VASP calculations at the PBE+D3(BJ) level were carried out for 17 point defects in crystals that contain tungsten, and the resulting distance to the site's neighbours and change in volume per atom are tabulated below.

```
crystal    crystal structure                                                                defect  mean distance to neighbours (Å)  change in volume (%)
WS2                 P6_3/mmc                                            Sb-doped, cell of 24 atoms                           2.5315                  4.02
WMoSe2S2                P3m1  Bi-doped, +1.5% biaxial strain in the (0001) plane, cell of 24 atoms                           2.8675                  2.62
WSeS                   P-6m2                                            Sb-doped, cell of 36 atoms                           2.7088                  1.96
NbWSe3S                 P3m1                                                              16.7% Bi                           3.0106                  1.78
WMoTeS3                 P3m1                                                              5.56% Bi                           2.8657                  1.77
NbWS4                  P-6m2                                                                25% Sc                           2.5071                  1.61
NbW3S8                 P-6m2                                            Sb-doped, cell of 36 atoms                           2.7717                  1.57
WMoSeS3                 P3m1                                                                25% Bi                           2.9609                  1.57
Nb2WMoS8                P3m1                                                              16.7% Ta                           2.4467                  0.18
WMoS4                  P-6m2                      6.25% As, −3% biaxial strain in the (0001) plane                           2.5655                  0.07
W3SeS5                    Cm                                            Nb-doped, cell of 27 atoms                           2.4656                 -0.13
ZrW3S8                 P-6m2                                            Cl-doped, cell of 36 atoms                           2.5205                 -0.17
WMo3SeS7                P3m1                                                              11.1% Re                           2.3861                 -0.34
WMoSe4                 P-6m2                   6.25% Cl, +0.75% biaxial strain in the (0001) plane                           2.5102                 -0.43
W4Te3Se5                P3m1                                                               6.67% P                           2.4076                 -0.61
NbWSe2S2                Pmm2                                                                25% Cl                           2.4797                 -1.50
TaWTe2Se2               P3m1                                             P-doped, cell of 24 atoms                           2.4511                 -1.71
```

Crystals with a larger change in volume per atom tend to have a larger distance to the site's neighbours as well. This tendency is not followed by Sb-doped WS2 and WMoSeS3 with 25% Bi. Although Sb-doped WS2 has the larger change in volume per atom (4.02 % against 1.57 %), its distance to the site's neighbours is smaller (2.5315 Å against 2.9609 Å). The change in volume per atom ranges from -1.71 % for P-doped TaWTe2Se2 to 4.02 % for Sb-doped WS2. A mean change in volume per atom of 1.07 % is found for the 14 crystals that contain sulfur, compared with -0.92 % for the remainder.